### Results for gold-doped crystals: change in volume per atom, substitution energy and distance to the site's neighbours

Values of change in volume per atom, substitution energy and distance to the site's neighbours for 9 gold-doped crystals are given below. They were calculated with UPET at the PET-MAD-S 1.6 level.

```
crystal,crystal structure,defect,change in volume (%),substitution energy (eV),mean distance to neighbours (Å)
VIr3,I4/mmm,"Au-doped, cell of 32 atoms",0.615,1.1,2.7549
In2HgSe4,I-4,"Au-doped, cell of 35 atoms",-1.009,1.3,2.6093
Cu,fcc,"Au-doped, cell of 27 atoms",2.426,0.1,2.6025
ZrCdCu2,Heusler,"Au-doped, cell of 32 atoms",1.442,-0.4,2.8313
CaMgHf2P4,P4/mmm,"Au-doped, cell of 64 atoms",-0.088,2.5,2.5957
LiTaO3,R3c,"Au-doped, cell of 70 atoms",-0.261,12.5,2.0127
NiRuSi4,P4/mmm,"Au-doped, cell of 24 atoms",2.237,1.6,2.5561
Cd,hcp,"Au-doped, cell of 36 atoms",-1.078,-0.4,3.0935
MgZn2,P6_3/mmc,"Au-doped, cell of 36 atoms",-0.426,-0.1,3.0380
```

The distance to the site's neighbours and the substitution energy tend to move in opposite directions in this table. The tendency does not hold for Au-doped VIr3 and Au-doped Cu. Here Au-doped VIr3 has the larger distance to the site's neighbours, 2.7549 Å against 2.6025 Å, but a higher substitution energy, 1.1 eV against 0.1 eV. The energies below are for neutral defects, with atoms exchanged with the pure elements.